The table below contains 10 point defects in crystals that contain silicon, together with their maximum gap near the Fermi level, change in volume per atom and distance to the site's neighbours as calculated in GPAW 26.7.0 with PBEsol.

\begin{tabular}{lrrrrr}
\hline
crystal & crystal structure & defect & max. gap near the Fermi level (eV) & change in volume (\%) & mean distance to neighbours (Å) \\
\hline
TiSiO4 & P321 & 12.5\% N & 2.691 & 3.24 & 1.791 \\
Si3Ge3N8 & Cc & C-doped, cell of 28 atoms & 2.128 & 1.04 & 1.863 \\
CdSiP2 & I-42d & 10\% Zn & 1.240 & -1.05 & 2.394 \\
SiC & P6\_3mc & 16.7\% N & 0.851 & -1.48 & 1.874 \\
HfSiC2 & P3m1 & Al-doped, cell of 32 atoms & 0.827 & 0.75 & 2.076 \\
Cd4SiGeO8 & P3m1 & 6.25\% F & 0.799 & 2.48 & 1.667 \\
Si3Ge & Pmma & 25\% P & 0.374 & -2.41 & 2.328 \\
Si & Cmcm & Sb-doped, cell of 36 atoms & 0.268 & 1.33 & 2.574 \\
SiGe2 & Imma & Al-doped, cell of 30 atoms & 0.260 & 0.30 & 2.452 \\
SiGe & wurtzite & 5.56\% Ga & 0.254 & 0.34 & 2.431 \\
\hline
\end{tabular}

On the whole, a larger distance to the site's neighbours goes together with a smaller maximum gap near the Fermi level in this table. An exception is found in CdSiP2 with 10% Zn and Cd4SiGeO8 with 6.25% F: although the distance to the site's neighbours of CdSiP2 with 10% Zn is larger (2.394 Å against 1.667 Å), its maximum gap near the Fermi level is larger than that of Cd4SiGeO8 with 6.25% F (1.240 eV against 0.799 eV). The maximum gap near the Fermi level is largest for TiSiO4 with 12.5% N, at 2.691 eV, and smallest for SiGe with 5.56% Ga, at 0.254 eV. For C-doped Si3Ge3N8 and SiC with 16.7% N, the distance to the site's neighbours is nearly equal (1.863 Å and 1.874 Å), while the maximum gap near the Fermi level differs markedly (2.128 eV and 0.851 eV).